Density of states near the Fermi level and work function of films with (11-20) faces

What the table holds is the density of states near the Fermi level and work function of 11 films with (11-20) faces, and every value comes from a PBEsol calculation run in SIESTA 5.4.2. For the structures, we used ones already relaxed with r2SCAN, a separate method from the one used here.

\begin{tabular}{lrrrr}
\hline
crystal & crystal structure & film & DOS within 0.2 eV of the Fermi level (states/eV per atom) & work function (eV) \\
\hline
Ti2CN(11-20) & R-3m & 9.0 Å & 0.47 & 3.351 \\
TiAlN2(11-20) & R-3m & 5.8 Å & 0.45 & 3.840 \\
NbS(11-20) & NiAs type & 6.5 Å & 0.74 & 3.882 \\
AlCu(11-20) & WC type & 6.9 Å & 0.34 & 4.064 \\
Nb2PC(11-20) & P6\_3/mmc & 4.9 Å & 0.54 & 4.125 \\
ScAuSi(11-20) & P-6m2 & 6.3 Å & 0.52 & 4.185 \\
CuAuPdSn2(11-20) & P3m1 & 6.7 Å & 0.44 & 4.361 \\
Ni4PdPt2(11-20) & R3m & 5.3 Å & 1.99 & 4.801 \\
PtRu(11-20) & WC type & 5.5 Å & 1.67 & 4.812 \\
NaCu4S4(11-20) & P-3m1 & 7.5 Å & 0.35 & 4.901 \\
NiS(11-20) & R3m & 9.4 Å & 0.54 & 5.357 \\
\hline
\end{tabular}

Sorting these crystals by work function tells us nothing clear about their density of states near the Fermi level. Of all the crystals here, Ni4PdPt2(11-20) gives the highest density of states near the Fermi level, 1.99 states/eV per atom, and AlCu(11-20) the lowest density of states near the Fermi level, 0.34 states/eV per atom.